# A table of distance to the site's neighbours and change in volume per atom for point defects in crystals that contain cadmium

This table collects calculated distance to the site's neighbours and change in volume per atom for 7 point defects in crystals that contain cadmium, obtained with r2SCAN in VASP 6.6.1.

| crystal | crystal structure | defect | mean distance to neighbours (Å) | change in volume (%) |
|---|---|---|---|---|
| Cd2As3I | C2/c | 25% Se | 2.6669 | -2.4 |
| CdPd5As | P4/mmm | Si-doped, cell of 28 atoms | 2.4434 | -0.8 |
| CdAs2 | I4_122 | Cu-doped, cell of 24 atoms | 2.4922 | -2.9 |
| Cd2TeSe | R3m | Hg-doped, cell of 28 atoms | 2.7763 | 0.1 |
| ZnCd3Se2S2 | P3m1 | Mg-doped, cell of 32 atoms | 2.5499 | 0.8 |
| Cd3Hg4Te7 | R3m | 4.76% P | 2.5121 | -1.8 |
| Cd2TeS | P3m1 | 25% Al | 2.5867 | -2.5 |

The largest distance to the site's neighbours belongs to Hg-doped Cd2TeSe, at 2.7763 Å, while Si-doped CdPd5As has the smallest, at 2.4434 Å. No clear connection between the change in volume per atom and the distance to the site's neighbours can be seen in this table.